Calculated density and volume per atom for crystals that contain cadmium

The following density and volume per atom values were obtained from UPET 0.3.1 calculations with PET-OMAD-S. The set comprised 10 crystals that contain cadmium. Unlike the other columns, the mean atomic mass came directly from the composition.

```
crystal,density (g/cm³),mean atomic mass (u),volume per atom (Å³)
CdPb3Te4 (R-3m),8.1,155.55,31.700
Cd5PbSe6 (P-3m1),7.4,103.59,23.267
MgCdSn2O6 (R3),6.4,47.01,12.113
ZrCdH6 (R-3m),5.9,26.21,7.360
Zn3Cd3Te5S (Cm),5.7,100.29,29.273
Cd4TeSe2S (Pm),5.6,95.91,28.672
In2CdSe4 (I-4),5.5,93.99,28.211
Zn2Cd3Te2S3 (Cm),5.3,81.94,25.614
Zn2Cd2TeSeS2 (Fmm2),5.3,78.28,24.739
CdGeP2 (Amm2),4.5,61.75,22.639
```

The largest volume per atom in the table belonged to CdPb3Te4, at 31.700 Å³, and the smallest to ZrCdH6, at 7.360 Å³. Crystals with a higher mean atomic mass generally had a larger volume per atom as well. Against the tendency, Cd5PbSe6 shows a higher mean atomic mass than In2CdSe4 (103.59 u vs. 93.99 u), while its volume per atom is smaller (23.267 Å³ vs. 28.211 Å³). The mean volume per atom was 28.000 Å³ among the 5 crystals that contain tellurium and 18.718 Å³ among the rest.